Table of estimated Vickers hardness and minimum optical phonon frequency for crystals that contain aluminium

Below are the estimated Vickers hardness and minimum optical phonon frequency of 9 crystals that contain aluminium. They were calculated, not measured. The method was MACE-MPA-0+D3(BJ), and the program was MACE.

```json
[
  {"crystal": "Al2B3PN4", "structure": "Imm2", "estimated Vickers hardness (GPa)": 17.6, "min. optical phonon at Γ (cm⁻¹)": 181},
  {"crystal": "Al3PN2", "structure": "Imm2", "estimated Vickers hardness (GPa)": 11.0, "min. optical phonon at Γ (cm⁻¹)": 192},
  {"crystal": "Al6GaP7", "structure": "Cm", "estimated Vickers hardness (GPa)": 6.5, "min. optical phonon at Γ (cm⁻¹)": 86},
  {"crystal": "Al2Ga6P7N", "structure": "Pm", "estimated Vickers hardness (GPa)": 6.3, "min. optical phonon at Γ (cm⁻¹)": 81},
  {"crystal": "AlGa2AsP2", "structure": "P3m1", "estimated Vickers hardness (GPa)": 6.2, "min. optical phonon at Γ (cm⁻¹)": 66},
  {"crystal": "Al4As2PN", "structure": "I-4", "estimated Vickers hardness (GPa)": 6.0, "min. optical phonon at Γ (cm⁻¹)": 113},
  {"crystal": "Al4As3P", "structure": "Pmm2", "estimated Vickers hardness (GPa)": 5.5, "min. optical phonon at Γ (cm⁻¹)": 89},
  {"crystal": "AlSb", "structure": "wurtzite", "estimated Vickers hardness (GPa)": 3.7, "min. optical phonon at Γ (cm⁻¹)": 52},
  {"crystal": "Al2In2Sb3P", "structure": "Pmm2", "estimated Vickers hardness (GPa)": 3.3, "min. optical phonon at Γ (cm⁻¹)": 42}
]
```

The estimated Vickers hardness ranges from 3.3 GPa for Al2In2Sb3P to 17.6 GPa for Al2B3PN4. The table shows a tendency. A higher estimated Vickers hardness usually comes with a higher minimum optical phonon frequency. Al6GaP7 and Al4As2PN go against this tendency. Al6GaP7 has the higher estimated Vickers hardness, 6.5 GPa against 6.0 GPa. Yet its minimum optical phonon frequency is lower, 86 cm⁻¹ against 113 cm⁻¹.